So far, 17 crystals that contain silicon have been calculated with rev-vdW-DF2 in VASP, and their density of states near the Fermi level and formation energy are listed in the table.

| crystal | DOS within 0.2 eV of the Fermi level (states/eV per atom) | formation energy (eV/atom) |
|---|---|---|
| Si3SnC6 (R3m) | 0.209 | 0.879 |
| ZrSi3C4 (Pmm2) | 0.168 | 0.547 |
| Si3Ge2C5 (R3m) | 0.126 | 0.460 |
| HfSiC2 (Pmm2) | 0.372 | 0.387 |
| Si3GePb2C4 (P3m1) | 0.155 | 0.326 |
| ZrSi4Ge4C (R3m) | 0.470 | 0.256 |
| SiBiI (P3m1) | 0.582 | 0.108 |
| Si3GeC2 (Imm2) | 0.129 | 0.104 |
| SiSe2 (P6_3/mmc) | 0.437 | 0.036 |
| SiSbBr (P3m1) | 0.351 | -0.013 |
| SiPbSe3 (R3m) | 0.238 | -0.253 |
| TaWSi4 (P4/mmm) | 0.218 | -0.353 |
| Cd2Si2As3Cl3 (Cm) | 0.159 | -0.370 |
| Co2PdSi6 (P-3m1) | 0.257 | -0.375 |
| NiIrSi2 (Pmc2_1) | 0.345 | -0.583 |
| RuSi (CsCl type) | 0.115 | -0.595 |
| NiSiF6 (P4/mmm) | 0.322 | -2.394 |

In this table, density of states near the Fermi level and formation energy show no clear relation to each other. The highest density of states near the Fermi level in the table belongs to SiBiI, at 0.582 states/eV per atom, and the lowest to RuSi, at 0.115 states/eV per atom.